# Calculated band gap and electron affinity for films with (110) faces

The following table covers 12 films with (110) faces and gives their band gap and electron affinity as calculated with PBEsol+D3(BJ) in GPAW. These calculations use structures previously relaxed with PBE.

```
crystal	crystal structure	film	band gap (eV)	electron affinity (eV)
ZnO(110)	zinc blende	9.8 Å	1.09	5.0
SiS2(110)	I-42d	14.0 Å	2.44	4.3
GaN(110)	zinc blende	6.4 Å	1.55	4.3
GaP(110)	zinc blende	9.7 Å	1.01	4.3
HgTe(110)	–	7 Å, Te at the surface	0.72	4.3
ZnSe(110)	zinc blende	18.3 Å	1.43	4.3
GaAgSe2(110)	I-42d	6.4 Å	1.57	4.2
CdTe(110)	–	12 Å, Te at the surface	1.23	4.1
LiCdAs(110)	half-Heusler	8.9 Å	0.48	3.8
ZnBeSe2(110)	I-42d	5.8 Å	2.27	3.7
Sn(110)	diamond	4.7 Å, H-capped	1.30	3.5
MgO(110)	rock salt	9.0 Å	2.05	2.7
```

ZnO(110) has the largest electron affinity in the table, at 5.0 eV, and MgO(110) the smallest, at 2.7 eV. The electron affinity gives no useful indication of the band gap here.